### Calculated defect formation energy, density of states near the Fermi level, maximum shift of a host atom and outward shift of the neighbours for point defects in crystals that contain gold

The 9 point defects in crystals that contain gold in the table below are compared by their defect formation energy, density of states near the Fermi level, maximum shift of a host atom and outward shift of the neighbours. Every entry is a calculated value, obtained with PBEsol as implemented in Quantum ESPRESSO.

| crystal | crystal structure | defect | defect formation energy (eV) | DOS within 0.4 eV of the Fermi level (states/eV per atom) | max. shift of a host atom (Å) | mean outward shift of neighbours (Å) |
|---|---|---|---|---|---|---|
| Mg2Au3 | P-3m1 | Au-on-Mg antisite, cell of 30 atoms | 1.537 | 0.3 | 0.42 | -0.02 |
| LaAl3Au | I4mm | Al-on-Au antisite, cell of 25 atoms | 1.379 | 0.3 | 0.18 | 0.04 |
| Au2PbP2 | Cmcm | P-on-Au antisite (3-fold site), cell of 30 atoms | 0.976 | 0.3 | 0.12 | 0.05 |
| MnAu | CsCl type | Au vacancy, cell of 31 atoms | 1.604 | 0.6 | 0.08 | -0.08 |
| InAuO2 | R-3m | Au-on-In antisite, cell of 28 atoms | 5.065 | 0.3 | 0.07 | 0.07 |
| Ni2AuSn | Heusler | Au vacancy, cell of 31 atoms | 1.145 | 0.6 | 0.05 | -0.05 |
| Li2AuGe | F-43m | Li-on-Au antisite, cell of 32 atoms | 0.755 | 0.3 | 0.04 | -0.01 |
| GaAu5 | R32 | Ga vacancy, cell of 23 atoms | 1.100 | 0.3 | 0.03 | -0.03 |
| Ag3Au | P-6m2 | Au-on-Ag antisite (next to 12 Ag), cell of 36 atoms | -0.106 | 0.3 | 0.00 | 0.00 |

Of all the entries, the Au-on-In antisite in InAuO2 shows the largest outward shift of the neighbours and the Au vacancy in MnAu the smallest: 0.07 Å against -0.08 Å. Broadly speaking, density of states near the Fermi level and outward shift of the neighbours move in opposite directions in this table. Each defect is neutral, and its energy is calculated for atoms exchanged with the pure elements.